Here we collect the net spin moment per atom and formation energy of 18 crystals that contain oxygen. Every value was calculated with PBEsol, using the unnamed plane-wave code.

```
crystal                    net moment per atom (μB)  formation energy (eV/atom)
GdScO3 (Pnma)                                  1.40                      -3.600
SrHfTi2O6 (R32)                                0.10                      -3.002
Ta2NbVO8 (Imm2)                                0.25                      -2.656
VWO5 (Pmn2_1)                                  0.12                      -2.241
La2CoCuO6 (R-3)                                0.20                      -2.221
Ba2SrRuO6 (R-3)                                0.20                      -2.207
LaYCo2O6 (P-3m1)                               0.44                      -2.120
V3RuO8 (Cmmm)                                  0.04                      -2.112
Sr2RuGeO6 (I4/m)                               0.20                      -2.063
MnInO3 (Pnma)                                  0.80                      -1.607
Cr2FeCoO6 (R3)                                 1.05                      -1.522
GaInCuO4 (R3m)                                 0.14                      -1.376
Fe2SnPbO6 (P4/mmm)                             0.64                      -1.175
BiFeO3 (cubic perovskite)                      0.54                      -1.151
SrFeTeO (Cmcm)                                 0.73                      -1.130
CrCoPt2O4 (P-1)                                0.00                      -1.130
SrCoTeO (Cmcm)                                 0.20                      -1.084
MnAg6O4 (P6_3mc)                               0.17                      -0.281
```

The formation energy ranges from -3.600 eV/atom for GdScO3 up to -0.281 eV/atom for MnAg6O4. Sorting by formation energy leaves the net spin moment per atom scattered without a clear pattern. If we split the table, the 4 crystals that contain iron come to a mean formation energy of -1.244 eV/atom, against -1.979 eV/atom for all others.